## Crystals that contain ruthenium: calculated density of states near the Fermi level and formation energy

For 9 crystals that contain ruthenium, the density of states near the Fermi level and formation energy given below were obtained from r2SCAN calculations performed with GPAW. The mean atomic mass listed in the table follows from the composition and requires no calculation.

| crystal | DOS within 0.2 eV of the Fermi level (states/eV per atom) | formation energy (eV/atom) | mean atomic mass (u) |
|---|---|---|---|
| PdRu (P4/mmm) | 1.44 | 0.288 | 104 |
| ZrRuSb (P31m) | 0.44 | -0.652 | 105 |
| TiNbRu2 (P4/mmm) | 0.71 | -0.548 | 86 |
| Al5Ni3CuRu (P4mm) | 0.31 | -0.614 | 48 |
| TiRu5W4 (P4/mmm) | 0.80 | -0.038 | 129 |
| Ni2RuSi6 (P-3m1) | 0.24 | -0.338 | 43 |
| Al4CuRu (I422) | 0.46 | -0.322 | 45 |
| Ti2CuRu (P4/mmm) | 0.92 | -0.430 | 65 |
| TiTaCo3Ru3 (P4mm) | 1.11 | -0.117 | 89 |

- Among the crystals considered, PdRu has the highest formation energy (0.288 eV/atom) and ZrRuSb the lowest (-0.652 eV/atom).
- For most of the crystals, a higher formation energy goes together with a higher density of states near the Fermi level.
- Not all crystals follow this pattern. The formation energy is higher for Ni2RuSi6 (-0.338 eV/atom) than for ZrRuSb (-0.652 eV/atom), whereas the density of states near the Fermi level of Ni2RuSi6 (0.24 states/eV per atom) is lower than that of ZrRuSb (0.44 states/eV per atom).